This table covers 13 films with (110) faces. Its columns give the ionisation energy, minimum direct gap and electron affinity. The numbers come from HSE06 calculations run in VASP. Before these calculations, the structures were relaxed. The method used for that step was r2SCAN.

| crystal | crystal structure | film | ionisation energy (eV) | minimum direct gap (eV) | electron affinity (eV) |
|---|---|---|---|---|---|
| CsCl(110) | CsCl type | 14.1 Å | 6.335 | 5.42 | 0.92 |
| K2O(110) | antifluorite | 9.0 Å | 3.178 | 1.99 | 1.23 |
| Cs2PtH3F3(110) | Fmm2 | 6.2 Å | 6.257 | 4.08 | 2.18 |
| Mg2Si(110) | antifluorite | 11.2 Å | 4.223 | 0.95 | 3.42 |
| CuBr(110) | zinc blende | 10.1 Å | 6.160 | 2.52 | 3.64 |
| Ga2GeS(110) | I-42d | 7.9 Å | 5.273 | 1.77 | 3.66 |
| InAs(110) | zinc blende | 10.7 Å | 5.234 | 1.28 | 3.95 |
| HgSe(110) | zinc blende | 4.3 Å | 5.846 | 1.88 | 3.97 |
| HgS(110) | zinc blende | 4.2 Å | 6.094 | 2.07 | 4.02 |
| HgTe(110) | zinc blende | 11.5 Å | 5.287 | 0.96 | 4.32 |
| TlCuSe2(110) | I-42d | 4.1 Å | 5.391 | 0.92 | 4.47 |
| ZnO(110) | rock salt | 12.1 Å | 6.175 | 1.65 | 4.55 |
| TiO2(110) | rutile | 9.8 Å | 8.335 | 2.82 | 5.51 |

- Which crystal has the largest minimum direct gap? The answer is CsCl(110), with 5.42 eV. The smallest minimum direct gap is found for TlCuSe2(110), with 0.92 eV.
- A pattern appears when we sort by ionisation energy. As the ionisation energy becomes higher, the minimum direct gap mostly becomes larger. Some crystals may break the pattern.
- Here is one exception. The ionisation energy of TlCuSe2(110) is 5.391 eV, and that of K2O(110) is 3.178 eV. So TlCuSe2(110) has the higher ionisation energy. But the minimum direct gap of TlCuSe2(110) is smaller: 0.92 eV, compared with 1.99 eV for K2O(110).
- Compare Cs2PtH3F3(110) and ZnO(110). Their ionisation energy is almost the same, 6.257 eV and 6.175 eV. Their minimum direct gap is clearly different, 4.08 eV and 1.65 eV.